Data: surface energy and minimum direct gap of 6 films with (110) faces, each value calculated in GPAW with local orbitals with PBE.

```
crystal      crystal structure    film  surface energy (J/m²)  minimum direct gap (eV)
TiSnS4(110)               Imma   7.6 Å                   0.31                     0.58
InAs(110)          zinc blende  10.9 Å                   0.49                     0.65
In2Se3(110)               Imm2  11.6 Å                   0.33                     1.31
MgTe(110)          zinc blende   6.9 Å                   0.38                     2.38
NaCl(110)            rock salt   6.0 Å                   0.38                     3.93
K2BrCl(110)             P4/mmm   9.8 Å                   0.15                     4.48
```

The highest surface energy belongs to InAs(110) (0.49 J/m²), the lowest surface energy to K2BrCl(110) (0.15 J/m²). For these crystals, the surface energy gives no clear indication of the minimum direct gap.